## Volume per atom, heat capacity at 300 K and Fermi velocity of crystals with the Heusler structure

For 15 crystals with the Heusler structure, the table reports the volume per atom, heat capacity at 300 K and Fermi velocity. These are calculated values: Quantum ESPRESSO 7.5 was used with PBEsol throughout.

| crystal | volume per atom (Å³) | isobaric heat capacity at 300 K (J/(K·mol of atoms)) | mean Fermi velocity (×10⁵ m/s) |
|---|---|---|---|
| LiAl2Ir | 13.4 | 21.99 | 7.723 |
| ZrInCu2 | 15.9 | 24.66 | 6.921 |
| LiAl2Pd | 13.8 | 22.19 | 10.753 |
| Li2MgPb | 19.1 | 23.81 | 8.533 |
| HfInAg2 | 18.5 | 25.23 | 7.090 |
| TaNbMo2 | 16.3 | 23.94 | 8.009 |
| LiGa2Rh | 13.4 | 23.48 | 8.403 |
| ScGaPd2 | 15.6 | 25.01 | 6.278 |
| LiIn2Pd | 17.2 | 24.44 | 10.515 |
| LiCu2Si | 11.4 | 22.41 | 10.711 |
| HfGaNi2 | 13.5 | 24.89 | 3.627 |
| HfAlCu2 | 14.4 | 24.05 | 7.738 |
| LiAlCu2 | 12.2 | 22.58 | 11.065 |
| LiGa2Pd | 14.0 | 23.86 | 10.742 |
| YInPd2 | 18.7 | 25.49 | 6.654 |

The heat capacity at 300 K ranges from 21.99 J/(K·mol of atoms) for LiAl2Ir to 25.49 J/(K·mol of atoms) for YInPd2. As a general tendency, the heat capacity at 300 K is lower where the Fermi velocity is higher. Not every pair follows the trend. LiGa2Pd, whose Fermi velocity is higher than that of LiAl2Ir (10.742 ×10⁵ m/s versus 7.723 ×10⁵ m/s), has a heat capacity at 300 K of 23.86 J/(K·mol of atoms), which is higher than the 21.99 J/(K·mol of atoms) found for LiAl2Ir. The heat capacity at 300 K increases step by step along LiAl2Pd 22.19 J/(K·mol of atoms), LiGa2Pd 23.86 J/(K·mol of atoms), LiIn2Pd 24.44 J/(K·mol of atoms), where one element is exchanged for the one below it in the same group.